## Results: volume per atom and band gap of crystals with the zinc-blende structure

In the table, 8 crystals with the zinc-blende structure are listed together with their volume per atom and band gap, obtained from PBE+D4 calculations performed in VASP.

```json
[
  {"crystal": "GdO", "volume per atom (Å³)": 19.23, "band gap (eV)": 0.00},
  {"crystal": "KCl", "volume per atom (Å³)": 43.14, "band gap (eV)": 4.77},
  {"crystal": "GaAs", "volume per atom (Å³)": 22.73, "band gap (eV)": 0.47},
  {"crystal": "BN", "volume per atom (Å³)": 5.86, "band gap (eV)": 4.47},
  {"crystal": "GaN", "volume per atom (Å³)": 11.40, "band gap (eV)": 1.75},
  {"crystal": "CuI", "volume per atom (Å³)": 26.64, "band gap (eV)": 1.27},
  {"crystal": "GaP", "volume per atom (Å³)": 20.05, "band gap (eV)": 1.59},
  {"crystal": "InAs", "volume per atom (Å³)": 28.53, "band gap (eV)": 0.00}
]
```

Descending the group for the exchanged element (GaN 1.75 eV, GaP 1.59 eV, GaAs 0.47 eV), each step lowers the band gap. For the crystals listed here, the band gap and the volume per atom appear to be unrelated.